Computed densities of states near the Fermi level for crystals of space group P6/mmm

This entry records the densities of states near the Fermi level of 8 crystals of space group P6/mmm. The values came from PBEsol+SOC calculations run in FLEUR MaX-R8.1. The crystal structures had been relaxed with PBEsol before these calculations. The mean atomic mass in the table was not calculated in these runs. It follows from the formula.

\begin{tabular}{lrr}
\hline
crystal & mean atomic mass (u) & DOS within 0.2 eV of the Fermi level (states/eV per atom) \\
\hline
HfB2 & 67 & 0.099 \\
ZrB2 & 38 & 0.105 \\
TiB2 & 23 & 0.125 \\
YZn5 & 69 & 0.318 \\
CaZn5 & 61 & 0.335 \\
LaZn5 & 78 & 0.389 \\
LaGa2 & 93 & 0.563 \\
LaHg2 & 180 & 0.687 \\
\hline
\end{tabular}

- The table showed a tendency for the mean atomic mass to be higher in crystals whose density of states near the Fermi level was higher.
- Against this tendency, the mean atomic mass of TiB2 (23 u) was lower than that of HfB2 (67 u), even though TiB2 had the higher density of states near the Fermi level (0.125 states/eV per atom against 0.099 states/eV per atom).
- The highest density of states near the Fermi level in the table was found for LaHg2, at 0.687 states/eV per atom. The lowest density of states near the Fermi level was that of HfB2, at 0.099 states/eV per atom.